## Computed mean nearest-neighbour distance, longitudinal speed of sound, Debye temperature and Poisson's ratio of crystals of space group P-6m2 that contain germanium

For 13 crystals of space group P-6m2 that contain germanium, the mean nearest-neighbour distance, longitudinal speed of sound, Debye temperature and Poisson's ratio given below were computed with UPET at the PET-OMat-S level.

```json
[
  {"crystal": "Ti6CrGeC4", "mean nearest-neighbour distance (Å)": 2.2191, "longitudinal speed of sound (km/s)": 8.0, "elastic Debye temperature (K)": 644.31, "Poisson's ratio": 0.2702},
  {"crystal": "TiCo6Si3Ge3", "mean nearest-neighbour distance (Å)": 2.3797, "longitudinal speed of sound (km/s)": 6.8, "elastic Debye temperature (K)": 566.15, "Poisson's ratio": 0.2434},
  {"crystal": "ZrCo6Si2Ge4", "mean nearest-neighbour distance (Å)": 2.4190, "longitudinal speed of sound (km/s)": 6.3, "elastic Debye temperature (K)": 506.71, "Poisson's ratio": 0.2609},
  {"crystal": "ZrNi6Si3Ge3", "mean nearest-neighbour distance (Å)": 2.4192, "longitudinal speed of sound (km/s)": 5.8, "elastic Debye temperature (K)": 435.30, "Poisson's ratio": 0.3035},
  {"crystal": "SiGe", "mean nearest-neighbour distance (Å)": 2.4179, "longitudinal speed of sound (km/s)": 6.1, "elastic Debye temperature (K)": 433.01, "Poisson's ratio": 0.2131},
  {"crystal": "Cr6GeSn", "mean nearest-neighbour distance (Å)": 2.4835, "longitudinal speed of sound (km/s)": 5.8, "elastic Debye temperature (K)": 426.91, "Poisson's ratio": 0.3115},
  {"crystal": "Co3Ge2", "mean nearest-neighbour distance (Å)": 2.3411, "longitudinal speed of sound (km/s)": 5.3, "elastic Debye temperature (K)": 377.54, "Poisson's ratio": 0.3361},
  {"crystal": "MgNi4Ge", "mean nearest-neighbour distance (Å)": 2.4028, "longitudinal speed of sound (km/s)": 5.1, "elastic Debye temperature (K)": 329.74, "Poisson's ratio": 0.3817},
  {"crystal": "InNi4Ge", "mean nearest-neighbour distance (Å)": 2.4381, "longitudinal speed of sound (km/s)": 4.7, "elastic Debye temperature (K)": 270.98, "Poisson's ratio": 0.4045},
  {"crystal": "LaCdGe", "mean nearest-neighbour distance (Å)": 2.8945, "longitudinal speed of sound (km/s)": 3.9, "elastic Debye temperature (K)": 257.13, "Poisson's ratio": 0.2333},
  {"crystal": "CdNi2Ag2Ge", "mean nearest-neighbour distance (Å)": 2.6057, "longitudinal speed of sound (km/s)": 4.1, "elastic Debye temperature (K)": 246.87, "Poisson's ratio": 0.3730},
  {"crystal": "Fe3GePb2", "mean nearest-neighbour distance (Å)": 2.5600, "longitudinal speed of sound (km/s)": 3.4, "elastic Debye temperature (K)": 240.54, "Poisson's ratio": 0.2756},
  {"crystal": "SrCdGe", "mean nearest-neighbour distance (Å)": 2.9516, "longitudinal speed of sound (km/s)": 3.6, "elastic Debye temperature (K)": 220.87, "Poisson's ratio": 0.2626}
]
```

The mean nearest-neighbour distance ranges from 2.2191 Å for Ti6CrGeC4 to 2.9516 Å for SrCdGe. A higher Debye temperature is, for the most part, accompanied by a smaller mean nearest-neighbour distance. This tendency is not without exceptions. Although ZrCo6Si2Ge4 has the higher Debye temperature (506.71 K against 377.54 K for Co3Ge2), its mean nearest-neighbour distance of 2.4190 Å is larger than that of Co3Ge2, 2.3411 Å. A comparable exception arises for ZrNi6Si3Ge3 and MgNi4Ge. The higher Debye temperature belongs to ZrNi6Si3Ge3 (435.30 K, compared with 329.74 K for MgNi4Ge), but the mean nearest-neighbour distance of ZrNi6Si3Ge3, 2.4192 Å, is larger than that of MgNi4Ge, 2.4028 Å.